Density of states near the Fermi level and work function of films with (111) faces

Calculated density of states near the Fermi level and work function are tabulated for 14 films with (111) faces. Calculations were done with PBE in PySCF 2.15.1. Prior to these calculations, all structures had been relaxed with PBEsol.

```
crystal         crystal structure                     film  DOS within 0.2 eV of the Fermi level (states/eV per atom)  work function (eV)
CoSi2(111)                      –   9 Å, Si at the surface                                                       0.71                5.17
Co3Cu2Si4(111)                  –   9 Å, Cu at the surface                                                       0.37                4.37
Ta(111)                       bcc                    5.7 Å                                                       1.11                3.76
Cu(111)                         –   8 Å, Cu at the surface                                                       0.33                4.82
In2Au(111)                      –  11 Å, In at the surface                                                       0.43                3.99
Pt(111)                       fcc                    6.8 Å                                                       2.19                5.82
In4Au3Si2(111)                  –  11 Å, Si at the surface                                                       0.32                4.72
Al2In4Au3(111)                  –  11 Å, Al at the surface                                                       0.38                4.21
Mo(111)                       bcc                    6.3 Å                                                       1.05                4.00
Zr(111)                       fcc                   12.9 Å                                                       1.39                4.44
Al3Rh(111)             Cu3Au type                    4.4 Å                                                       0.36                4.75
Ir(111)                       fcc                   11.1 Å                                                       1.10                2.06
Ag(111)                       fcc                   11.7 Å                                                       0.27                4.53
AgPt3(111)             Cu3Au type                    9.1 Å                                                       0.85                5.34
```

The density of states near the Fermi level ranges from 0.27 states/eV per atom for Ag(111) to 2.19 states/eV per atom for Pt(111). In this table, the density of states near the Fermi level does not follow the work function in any clear way. The work function of Co3Cu2Si4(111) (4.37 eV) is close to that of Zr(111) (4.44 eV). Their density of states near the Fermi level, however, is 0.37 states/eV per atom and 1.39 states/eV per atom respectively. The mean density of states near the Fermi level is 0.38 states/eV per atom for the 3 crystals that contain indium and 0.88 states/eV per atom for all others.